# Density of states near the Fermi level and defect formation energy of point defects in crystals that contain niobium

This section looks at 10 point defects in crystals that contain niobium. For each of them, the density of states near the Fermi level and defect formation energy were calculated with r2SCAN, using VASP.

<table>
<tr><th>crystal</th><th>crystal structure</th><th>defect</th><th>DOS within 0.4 eV of the Fermi level (states/eV per atom)</th><th>defect formation energy (eV)</th></tr>
<tr><td>Nb3CN2</td><td>P-6m2</td><td>N-on-C antisite, cell of 24 atoms</td><td>0.36</td><td>-2.12</td></tr>
<tr><td>Nb3AlC2</td><td>P6_3/mmc</td><td>Al vacancy, cell of 47 atoms</td><td>0.34</td><td>3.25</td></tr>
<tr><td>TiTaNb2C4</td><td>P2/m</td><td>Ti vacancy, cell of 31 atoms</td><td>0.27</td><td>5.68</td></tr>
<tr><td>NbCuPd6</td><td>P4/mmm</td><td>Nb vacancy, cell of 31 atoms</td><td>0.89</td><td>3.46</td></tr>
<tr><td>TaNb3Al12</td><td>P2/m</td><td>Nb-on-Al antisite (site 6 of 6), cell of 32 atoms</td><td>0.22</td><td>1.31</td></tr>
<tr><td>TaNbAl12Mo2</td><td>Pmmm</td><td>Al vacancy (site 1 of 6), cell of 31 atoms</td><td>0.18</td><td>0.22</td></tr>
<tr><td>Nb2W2CN3</td><td>Pm</td><td>N vacancy (site 1 of 3), cell of 23 atoms</td><td>0.29</td><td>3.48</td></tr>
<tr><td>TiNbCN</td><td>C2/m</td><td>Ti-on-Nb antisite, cell of 32 atoms</td><td>0.34</td><td>-1.13</td></tr>
<tr><td>Nb4Sn3</td><td>I4/mmm</td><td>Sn-on-Nb antisite (14-fold site), cell of 35 atoms</td><td>0.50</td><td>2.29</td></tr>
<tr><td>HfNbCN</td><td>R3m</td><td>B interstitial, cell of 29 atoms</td><td>0.30</td><td>3.78</td></tr>
</table>

Of the crystals in the table, the Nb vacancy in NbCuPd6 has the highest density of states near the Fermi level, at 0.89 states/eV per atom, and the Al vacancy in TaNbAl12Mo2 has the lowest density of states near the Fermi level, at 0.18 states/eV per atom. For this set of crystals, the density of states near the Fermi level does not follow the defect formation energy in any obvious way. The mean density of states near the Fermi level is 0.22 states/eV per atom for the 3 crystals that contain tantalum and 0.43 states/eV per atom for the others.